### Calculated distance to the site's neighbours, change in volume per atom and density of states near the Fermi level for point defects in crystals that contain scandium

Using VASP 6.6.1 with r2SCAN, the distance to the site's neighbours, change in volume per atom and density of states near the Fermi level of 20 point defects in crystals that contain scandium were calculated, and they are listed in the following table.

| crystal | crystal structure | defect | mean distance to neighbours (Å) | change in volume (%) | DOS within 0.4 eV of the Fermi level (states/eV per atom) |
|---|---|---|---|---|---|
| ScAl3 | Cu3Au type | 25% Ti | 2.837 | -2.617 | 0.3 |
| ScAuSi | P-6m2 | 25% Ti | 2.948 | -2.608 | 0.3 |
| ScZr2InN4 | R3m | Ga-doped, cell of 32 atoms | 2.241 | -1.442 | 0.2 |
| ScAl | CsCl type | Ti-doped, cell of 32 atoms | 2.851 | -1.123 | 0.5 |
| Mg2Sc | P6_3/mmc | Li-doped, cell of 24 atoms | 3.222 | -0.389 | 1.0 |
| ScTe | P6_3/mmc | 25% Zr | 2.947 | -0.358 | 0.7 |
| Sc5Si3 | P6_3/mcm | Zr-doped, cell of 32 atoms | 3.235 | -0.318 | 0.6 |
| ScOs2 | P6_3/mmc | Mg-doped, cell of 36 atoms | 3.062 | -0.238 | 0.8 |
| ScRh3B | Pm-3m | 12.5% C | 2.022 | -0.218 | 0.5 |
| ScRu2 | P6_3/mmc | 25% Hf | 3.055 | -0.189 | 1.0 |
| ScCo3B2 | P6/mmm | Mg-doped, cell of 36 atoms | 2.847 | -0.180 | 0.6 |
| Sc5Pb3 | P6_3/mcm | Bi-doped, cell of 32 atoms | 3.211 | 0.024 | 0.7 |
| ScSn3 | P6_3/mmc | 16.7% Lu | 3.301 | 0.668 | 0.5 |
| Sc2Al | P6_3/mmc | 8.33% In | 3.136 | 0.703 | 1.0 |
| Mg16ScAl12 | I-43m | In-doped, cell of 29 atoms | 3.265 | 0.798 | 0.4 |
| ThSc3As4 | Pm-3m | 6.25% Sn | 2.936 | 1.208 | 0.3 |
| ScNi2 | cubic Laves | Al-doped, cell of 24 atoms | 2.422 | 1.736 | 0.7 |
| Sc4Ir7Si6 | Im-3m | Sb-doped, cell of 34 atoms | 2.649 | 1.764 | 0.4 |
| ScH2 | fluorite | 6.25% O | 2.063 | 2.182 | 0.2 |
| Sc2C | CdI2 type | 25% Ge | 2.576 | 10.577 | 0.8 |

Sc2C with 25% Ge has the largest change in volume per atom in the table, 10.577 %, and ScAl3 with 25% Ti has the smallest, -2.617 %. Comparing the distance to the site's neighbours with the change in volume per atom across the table reveals no clear pattern.